Density of states near the Fermi level and work function for a set of sheets that contain sulfur: calculated values

The table below lists the density of states near the Fermi level and work function of 9 sheets that contain sulfur, calculated with r2SCAN in the unnamed code. The geometries were taken from an earlier relaxation carried out with PBE+D3(BJ).

```
crystal	form	DOS within 0.2 eV of the Fermi level (states/eV per atom)	work function (eV)
NbSeS	2 layers	0.705	5.969
VS2	3 layers	0.694	5.607
VMoS4	3 layers	0.493	6.130
ReMoS4	single layer	0.478	4.635
Ta4MoS10	single layer	0.461	5.992
NbMoS4	2 layers	0.453	6.227
HfVS4	2 layers	0.293	6.152
NbWMo2S8	single layer	0.286	5.976
VSnS4	2 layers	0.264	6.260
```

Across the table, the work function tends to decrease as the density of states near the Fermi level increases, though not in every case. One departure from the trend concerns NbSeS and ReMoS4. With a density of states near the Fermi level of 0.705 states/eV per atom, NbSeS lies above ReMoS4 at 0.478 states/eV per atom, but its work function, 5.969 eV, is larger than that of ReMoS4, 4.635 eV. The comparison of VMoS4 with NbWMo2S8 gives a further counterexample. Here VMoS4 has the higher density of states near the Fermi level (0.493 states/eV per atom versus 0.286 states/eV per atom), and its work function, at 6.130 eV, is nevertheless larger than the value of 5.976 eV for NbWMo2S8. The highest density of states near the Fermi level in the table belongs to NbSeS (0.705 states/eV per atom), the lowest to VSnS4 (0.264 states/eV per atom).